## The volume per atom and density of crystals of space group P-31m

This table covers 8 crystals of space group P-31m. For each, the volume per atom and density were computed with PET-OMat-S. UPET 0.3.1 was used.

<table>
<tr><th>crystal</th><th>volume per atom (Å³)</th><th>density (g/cm³)</th></tr>
<tr><td>Ta2N</td><td>13.485</td><td>15.4</td></tr>
<tr><td>AuPdSn2</td><td>22.140</td><td>10.1</td></tr>
<tr><td>Nb2N</td><td>13.797</td><td>8.0</td></tr>
<tr><td>BaW2O6</td><td>16.390</td><td>6.8</td></tr>
<tr><td>V2N</td><td>10.552</td><td>6.1</td></tr>
<tr><td>V6PN2</td><td>12.037</td><td>5.6</td></tr>
<tr><td>CaZnTe2</td><td>29.115</td><td>5.1</td></tr>
<tr><td>CaCo2O6</td><td>11.523</td><td>4.1</td></tr>
</table>

Of all entries, the density of Ta2N is highest (15.4 g/cm³). That of CaCo2O6 is lowest (4.1 g/cm³). No clear tendency links the volume per atom to the density in these data. To obtain the density, the mean atomic mass is divided by the volume per atom. In units of u and Å³, this quotient is multiplied by 1.6605, and the density is then given in g/cm³. A steady rise in density is seen down the group: V2N 6.1 g/cm³, Nb2N 8.0 g/cm³, Ta2N 15.4 g/cm³. Only one element is changed.